The following table gives change in volume per atom and distance to the site's neighbours for 10 point defects in crystals that contain tungsten. Each value is a calculated one. The method is PET-MAD-S 1.6+D3(BJ), and the program is UPET.

| crystal | crystal structure | defect | change in volume (%) | mean distance to neighbours (Å) |
|---|---|---|---|---|
| WMoTe2Se2 | Imm2 | 12.5% P | -0.93 | 2.42 |
| WSe2 | P6_3/mmc | C-doped, cell of 24 atoms | -0.82 | 2.01 |
| WMo3Se5S3 | P3m1 | 11.1% N | -0.81 | 2.03 |
| WMoP2Cl2 | P3m1 | O-doped, cell of 24 atoms | -0.19 | 2.05 |
| WMoSe2S2 | Pm | 25% P | -0.10 | 2.41 |
| W3SeS5 | Cm | Mo-doped, cell of 27 atoms | -0.09 | 2.43 |
| WMoO4 | P-6m2 | Ta-doped, +2% biaxial strain in the (0001) plane, cell of 24 atoms | -0.05 | 2.08 |
| W4Te3Se5 | P3m1 | 11.1% I | 0.02 | 2.75 |
| WMoTe2S2 | P3m1 | P-doped, cell of 24 atoms | 0.12 | 2.42 |
| WS2 | R3m | 7.14% Sb | 4.37 | 2.75 |

WS2 with 7.14% Sb has the largest change in volume per atom in the table, 4.37 %. WMoTe2Se2 with 12.5% P has the smallest, -0.93 %. The change in volume per atom and the distance to the site's neighbours tend to rise together. A larger change in volume per atom usually goes with a larger distance to the site's neighbours. An exception is O-doped WMoP2Cl2. Its change in volume per atom of -0.19 % is larger than the -0.93 % of WMoTe2Se2 with 12.5% P. Its distance to the site's neighbours of 2.05 Å is smaller than the 2.42 Å of WMoTe2Se2 with 12.5% P. The mean change in volume per atom is -0.46 % for the 6 crystals that contain selenium. It is 1.06 % for the remaining ones.